I ran EAM calculations in LAMMPS for 10 crystals that contain cobalt, and the table collects the resulting Debye temperature and shear modulus.

| crystal | structure | elastic Debye temperature (K) | shear modulus (GPa) |
|---|---|---|---|
| Fe5Co2 | C2/m | 444 | 73.8 |
| Co2Ni5Pt | I4/mmm | 383 | 73.8 |
| Co2NiCu3 | P-3m1 | 387 | 60.9 |
| Fe3Co2Pt | P-3m1 | 390 | 80.4 |
| CoCu3Pt2 | P3m1 | 259 | 45.7 |
| Co3Pt2 | C2/m | 284 | 58.1 |
| CoNi2Pd | P-6m2 | 343 | 53.7 |
| Co2Ni2Pd3Pt | Amm2 | 316 | 58.7 |
| CoCu2Ag | R-3m | 273 | 34.0 |
| CoNiCu2 | R-3m | 408 | 68.0 |

Looking at the shear modulus, the range runs from 34.0 GPa for CoCu2Ag up to 80.4 GPa for Fe3Co2Pt. The shear modulus and the Debye temperature broadly move together here. A higher shear modulus usually means a higher Debye temperature, though not in every case. Co2Ni5Pt and CoNiCu2 are a case where the trend breaks. Although Co2Ni5Pt has the higher shear modulus, at 73.8 GPa versus 68.0 GPa, its Debye temperature is lower, at 383 K versus 408 K. Among the crystals, 4 contain copper. Their average shear modulus is 52.1 GPa, against 66.4 GPa for the rest of the table.